## Calculated density, density of states near the Fermi level and mean nearest-neighbour distance of crystals that contain ruthenium

The following table contains calculated density, density of states near the Fermi level and mean nearest-neighbour distance for 13 crystals that contain ruthenium. All calculations used PBE and were run in VASP 6.6.1.

\begin{tabular}{lrrr}
\hline
crystal & density (g/cm³) & DOS within 0.2 eV of the Fermi level (states/eV per atom) & mean nearest-neighbour distance (Å) \\
\hline
Ru2Mo2CN3 (P3m1) & 8.9 & 0.838 & 2.052 \\
Ti2Al3Ru3 (P-4m2) & 6.8 & 0.502 & 2.667 \\
Zr2VRu3Si3 (Amm2) & 7.5 & 0.642 & 2.530 \\
CaRu2P2 (I4/mmm) & 6.2 & 0.280 & 2.504 \\
TiAl2Ru2W (Imm2) & 9.0 & 1.226 & 2.620 \\
TiNbRu2 (Pmma) & 9.3 & 0.662 & 2.646 \\
Ca2TiRuO6 (I4/m) & 4.7 & 0.251 & 2.058 \\
Al6NiRu (P-6m2) & 4.4 & 0.355 & 2.491 \\
Ta2Co3Ru3 (Pmmm) & 13.0 & 1.088 & 2.640 \\
PdRu4Si (P-6m2) & 10.6 & 1.342 & 2.521 \\
Rh2Ru3 (C2/m) & 12.2 & 1.042 & 2.645 \\
Ba2RuSnO6 (Fm-3m) & 7.0 & 0.486 & 2.217 \\
IrRu3 (R-3m) & 14.7 & 1.027 & 2.686 \\
\hline
\end{tabular}

Across the table, the density of states near the Fermi level is highest for PdRu4Si (1.342 states/eV per atom) and lowest for Ca2TiRuO6 (0.251 states/eV per atom). There is a broad tendency for the density to increase with the density of states near the Fermi level: entries with a higher density of states near the Fermi level mostly show a higher density. A comparison of TiAl2Ru2W and IrRu3 runs against this tendency. TiAl2Ru2W has the higher density of states near the Fermi level of the two (1.226 states/eV per atom against 1.027 states/eV per atom), while its density (9.0 g/cm³) is lower than that of IrRu3 (14.7 g/cm³). Whether each of these crystals can actually be prepared is not addressed by the calculations, and several exist only as theoretical structures.